This entry covers 9 crystals that contain zirconium. Their elastic constant C33 and bulk modulus come from PBEsol calculations run in VASP 6.6.1.

```
crystal    structure  C33 (GPa)  bulk modulus (GPa)
ZrZn2Al       P4/mmm        187              111.77
ZrAl6W        P4/mmm        263              128.43
ZrPbN2          R-3m        319              160.19
Rb2Zr2O5      P4/mmm        103               90.48
Zr3HfO8        P-42m        317              194.84
Ca2ZrTiO6       P4mm         98              108.74
ZrTiAg        P4/nmm        190              118.68
YZr3B8        P6/mmm        419              229.50
Ba2ZrHfO6     P4/mmm        335              168.03
```

In general, where the elastic constant C33 is higher, the bulk modulus is higher too, with some exceptions. ZrPbN2 and Zr3HfO8 go against this: ZrPbN2 has an elastic constant C33 of 319 GPa and Zr3HfO8 one of 317 GPa, but the bulk modulus is 160.19 GPa for ZrPbN2 and 194.84 GPa for Zr3HfO8, so that of ZrPbN2 is lower. The highest elastic constant C33 belongs to YZr3B8, and the lowest to Ca2ZrTiO6.